For 14 point defects in crystals that contain tin, the distance to the site's neighbours, substitution energy and change in volume per atom given below were calculated with PET-OMAD-S using UPET.

```
crystal    crystal structure                      defect  mean distance to neighbours (Å)  substitution energy (eV)  change in volume (%)
Ge3Sn3N8                Imm2  Sb-doped, cell of 28 atoms                            2.085                       1.3                   2.5
Ge11Sn                  P3m1  Bi-doped, cell of 48 atoms                            2.712                       1.0                   1.8
Cu2ZnSnS4                I-4  In-doped, cell of 32 atoms                            2.490                       0.9                   2.1
Si4Ge5Sn                 R3m  Sb-doped, cell of 30 atoms                            2.654                       0.7                   2.4
SnSiO4                  Cmmm  Ga-doped, cell of 24 atoms                            1.981                       0.6                  -1.9
Si3Ge3Sn2                 Cm  Sb-doped, cell of 32 atoms                            2.716                       0.5                   1.8
CuAu5Sn6                C2/m  Ga-doped, cell of 36 atoms                            2.820                       0.4                   0.2
SiGeSn                 P-3m1   P-doped, cell of 24 atoms                            2.456                       0.3                  -0.1
SiSn                     R3m  In-doped, cell of 30 atoms                            2.743                       0.3                   1.6
Ge4Sn                    R3m   P-doped, cell of 30 atoms                            2.410                       0.1                  -2.0
GeSn                wurtzite  Sb-doped, cell of 36 atoms                            2.837                       0.1                   1.5
CdSnSb2                  R3m  Se-doped, cell of 28 atoms                            2.826                      -0.2                  -0.7
MgSnAsP           I2_12_12_1  Ca-doped, cell of 40 atoms                            2.778                      -0.4                   1.4
SnPb2S3               P2_1/m  Al-doped, cell of 24 atoms                            2.495                      -0.5                  -2.5
```

Among the crystals listed, Sb-doped Ge3Sn3N8 has the largest change in volume per atom, at 2.5 %, and Al-doped SnPb2S3 the smallest change in volume per atom, at -2.5 %. Crystals with a higher substitution energy generally have a larger change in volume per atom as well. Ga-doped SnSiO4 has a higher substitution energy than Sb-doped GeSn (0.6 eV against 0.1 eV), yet its change in volume per atom is smaller, at -1.9 % against 1.5 %. Another counterexample is P-doped Ge4Sn, whose substitution energy is higher than that of Ca-doped MgSnAsP (0.1 eV against -0.4 eV), while its change in volume per atom, at -2.0 %, is smaller than the 1.4 % of Ca-doped MgSnAsP. The defects considered carry no charge, and the reference for their energies is exchange of atoms with the pure elements.